### Computed band gaps for crystals that contain yttrium

Below are calculated values for 12 crystals that contain yttrium. The table gives the band gaps, computed with HSEsol in VASP 6.6.1. All structures come from an earlier relaxation with PBE. Unlike the other columns, the mean atomic mass was not calculated. It is taken from the formula.

```
crystal	structure	mean atomic mass (u)	band gap (eV)
LuYSi2O7	C2	39	6.33
LaYScAlO6	R3	40	6.17
YGaH2O4	Pm	28	4.74
Y3ScO6	P-3m1	41	4.71
Ba2YNbO6	Fm-3m	55	4.34
YAlN2	R-3m	36	1.70
YIn2N3	P-3m1	60	1.68
YScAlN3	Imm2	34	1.57
Y2Te2S	P-6m2	93	1.47
YIn2N3	Immm	60	1.17
Y2Te2O	P-6m2	90	1.14
YRuBi	half-Heusler	133	0.00
```

In general, a larger band gap goes with a lower mean atomic mass. An exception to the trend: Y3ScO6 has a larger band gap than YScAlN3 (4.71 eV against 1.57 eV), but a higher mean atomic mass (41 u against 34 u). Likewise, LuYSi2O7 and YGaH2O4 run against the tendency. For LuYSi2O7, the band gap is 6.33 eV and the mean atomic mass is 39 u. For YGaH2O4, the values are 4.74 eV and 28 u. So LuYSi2O7 has the larger band gap but the higher mean atomic mass.